Crystals with the Heusler structure: density of states near the Fermi level and Fermi velocity

Below are density of states near the Fermi level and Fermi velocity of 10 crystals with the Heusler structure. None of the values is measured. They were computed in GPAW with r2SCAN. Before these calculations, each structure was relaxed with PBEsol.

| crystal | DOS within 0.2 eV of the Fermi level (states/eV per atom) | mean Fermi velocity (×10⁵ m/s) |
|---|---|---|
| LiGa2Pt | 0.22 | 11.165 |
| LiIn2Pt | 0.22 | 12.194 |
| LiAl2Pt | 0.23 | 10.511 |
| MgCdAg2 | 0.25 | 14.380 |
| ZrInCu2 | 0.31 | 7.426 |
| BeCo2Si | 0.35 | 3.283 |
| InCo2Ge | 0.37 | 5.851 |
| Zn2NiAu | 0.40 | 8.661 |
| MgNi2Ge | 0.50 | 6.085 |
| AlFe2Si | 0.72 | 3.395 |

The highest Fermi velocity belongs to MgCdAg2, at 14.380 ×10⁵ m/s. The lowest belongs to BeCo2Si, at 3.283 ×10⁵ m/s. The trend is negative. A higher Fermi velocity usually comes with a lower density of states near the Fermi level. MgNi2Ge and BeCo2Si form an exception. MgNi2Ge has a higher Fermi velocity (6.085 ×10⁵ m/s against 3.283 ×10⁵ m/s). Its density of states near the Fermi level is higher all the same (0.50 states/eV per atom against 0.35 states/eV per atom). Another departure involves MgCdAg2 and LiGa2Pt. With 14.380 ×10⁵ m/s, MgCdAg2 exceeds the 11.165 ×10⁵ m/s of LiGa2Pt in Fermi velocity. The density of states near the Fermi level of MgCdAg2 still does not follow. At 0.25 states/eV per atom, it is higher than the 0.22 states/eV per atom of LiGa2Pt. One element steps down its group in the series LiAl2Pt 10.511 ×10⁵ m/s, LiGa2Pt 11.165 ×10⁵ m/s, LiIn2Pt 12.194 ×10⁵ m/s. Each step raises the Fermi velocity. A mean Fermi velocity of 11.290 ×10⁵ m/s holds for the 3 crystals that contain lithium. The remaining ones average 7.012 ×10⁵ m/s.